For each of the 15 crystals of space group R3m below, the density and minimum direct gap were calculated with PBEsol, using CP2K.

```json
[
  {"crystal": "KIO3", "density (g/cm³)": 4.12, "minimum direct gap (eV)": 1.197},
  {"crystal": "LiCNO", "density (g/cm³)": 1.87, "minimum direct gap (eV)": 4.837},
  {"crystal": "YVNi2Sn2", "density (g/cm³)": 7.25, "minimum direct gap (eV)": 0.743},
  {"crystal": "BaSrHf2O6", "density (g/cm³)": 8.02, "minimum direct gap (eV)": 3.595},
  {"crystal": "K4CdAsP", "density (g/cm³)": 2.41, "minimum direct gap (eV)": 0.812},
  {"crystal": "Al3B2P5", "density (g/cm³)": 2.51, "minimum direct gap (eV)": 1.230},
  {"crystal": "SrHfCO", "density (g/cm³)": 8.28, "minimum direct gap (eV)": 0.741},
  {"crystal": "Cu2IBr", "density (g/cm³)": 5.70, "minimum direct gap (eV)": 0.332},
  {"crystal": "SrZrO3", "density (g/cm³)": 5.25, "minimum direct gap (eV)": 3.738},
  {"crystal": "NaIO3", "density (g/cm³)": 3.87, "minimum direct gap (eV)": 0.965},
  {"crystal": "ZrHfPb2O6", "density (g/cm³)": 9.01, "minimum direct gap (eV)": 2.899},
  {"crystal": "AlBAsN", "density (g/cm³)": 4.18, "minimum direct gap (eV)": 0.564},
  {"crystal": "GeSe", "density (g/cm³)": 5.56, "minimum direct gap (eV)": 0.395},
  {"crystal": "Sc2CdO4", "density (g/cm³)": 4.74, "minimum direct gap (eV)": 2.866},
  {"crystal": "KGeAsO", "density (g/cm³)": 2.59, "minimum direct gap (eV)": 0.534}
]
```

- The density is highest for ZrHfPb2O6, at 9.01 g/cm³, and lowest for LiCNO, at 1.87 g/cm³.
- No clear trend links the minimum direct gap to the density among these crystals.
- Among the 3 crystals that contain hafnium, the density averages 8.44 g/cm³. Among the remaining crystals it averages 4.17 g/cm³.